Calculations with rev-vdW-DF2 in VASP 6.6.1 supply the maximum shift of a host atom and defect formation energy of 7 point defects in crystals that contain silicon, and these values make up the table below.

```
crystal  crystal structure                                                                      defect  max. shift of a host atom (Å)  defect formation energy (eV)
CrSiTe3                R-3                                            C interstitial, cell of 31 atoms                          0.567                           2.5
SiSe2                 Ibam  Se interstitial, +1.5% biaxial strain in the (100) plane, cell of 37 atoms                          0.906                           0.7
SiGeO4               P-4m2                                  O vacancy (next to 2 Ge), cell of 23 atoms                          0.171                           3.3
GeSiC2                 R3m                                                Ge vacancy, cell of 27 atoms                          0.173                           4.2
SiO2                I4/mcm                                                Si vacancy, cell of 23 atoms                          0.076                          13.1
SiS2                  Ibam                                                Si vacancy, cell of 35 atoms                          0.942                           2.2
SiC                  P-6m2                                            O interstitial, cell of 37 atoms                          1.305                          -3.0
```

The maximum shift of a host atom is largest for the O interstitial in SiC, which reaches 1.305 Å, and smallest for the Si vacancy in SiO2, which has 0.076 Å. A general tendency may be observed here: the larger the maximum shift of a host atom, the lower, as a rule, the defect formation energy. The tendency does not hold in every case. Compare the Ge vacancy in GeSiC2 and the O vacancy in SiGeO4: the former has the larger maximum shift of a host atom (0.173 Å against 0.171 Å), but its defect formation energy is higher (4.2 eV against 3.3 eV). We treat the defects as neutral and give their energies for the exchange of atoms with the pure elements.